Below are the electron affinity and minimum direct gap of 15 films that contain magnesium. The calculations used PBEsol as implemented in Quantum ESPRESSO 7.5.

```
crystal          crystal structure                     film  electron affinity (eV)  minimum direct gap (eV)
ScAlMgO4(11-20)                R3m                    4.9 Å                    2.08                    3.428
Mg4CdO5(10-10)                   –  14 Å, Cd at the surface                    4.00                    1.514
MgO(10-10)                P6_3/mmc                   12.1 Å                    2.19                    3.093
Mg2ZnCdO4(110)                P4mm                    4.4 Å                    3.55                    2.001
Mg2CdO3(010)                  Immm                    6.7 Å                    3.20                    1.858
Mg3P2(111)                   Pn-3m                   10.4 Å                    3.04                    1.317
MgGeSe3(11-20)                 R3c                    6.6 Å                    4.66                    1.215
MgSnO2(010)                 P2_1/m                    3.5 Å                    3.00                    1.777
Mg2Si(110)            antifluorite                    4.5 Å                    3.28                    0.527
Mg3ZnO4(010)                  C2/m                    7.5 Å                    3.26                    1.380
MgZn2P2(11-20)               P-3m1                    7.8 Å                    3.74                    0.902
Mg2ZnO3(001)                  Immm                   13.5 Å                    2.90                    1.485
Mg2Ge3O8(100)                    –  10 Å, Mg at the surface                    2.32                    3.451
CaMgS2(11-20)                 R-3m                    7.7 Å                    2.48                    2.306
SrMgO2(001)                   Pnma                   10.8 Å                    2.70                    2.932
```

Crystals with a larger electron affinity mostly have a smaller minimum direct gap. Mg2ZnCdO4(110) and Mg3P2(111) go against this tendency. Mg2ZnCdO4(110) has the larger electron affinity (3.55 eV against 3.04 eV), yet its minimum direct gap is larger: 2.001 eV against 1.317 eV. The electron affinity is largest for MgGeSe3(11-20), at 4.66 eV, and smallest for ScAlMgO4(11-20), at 2.08 eV.